We look at 6 crystals of space group P-1 that contain bromine. The table gives their lattice parameter b and lattice parameter a. The values were calculated in the unnamed code with r2SCAN+rVV10.

```
crystal	b (Å)	a (Å)
H2SeC6S2Br2	8.2094	7.25
C4S3Br4	8.1060	7.72
PbH22C16Br6N2F2	8.0820	7.25
SnH22C16Br6N2F2	8.0490	7.24
SiH22C16Br6N2F2	8.0012	7.16
MoTe4Br	7.8899	6.85
```

The lattice parameter a ranges from 6.85 Å for MoTe4Br to 7.72 Å for C4S3Br4. Sort the crystals by lattice parameter b. The lattice parameter a then mostly grows as well. So a larger lattice parameter b tends to mean a larger lattice parameter a. The trend fails for H2SeC6S2Br2 and C4S3Br4. Their lattice parameter b values are 8.2094 Å and 8.1060 Å. Their lattice parameter a values are 7.25 Å and 7.72 Å. The lattice parameter a of H2SeC6S2Br2 is smaller, although its lattice parameter b is larger.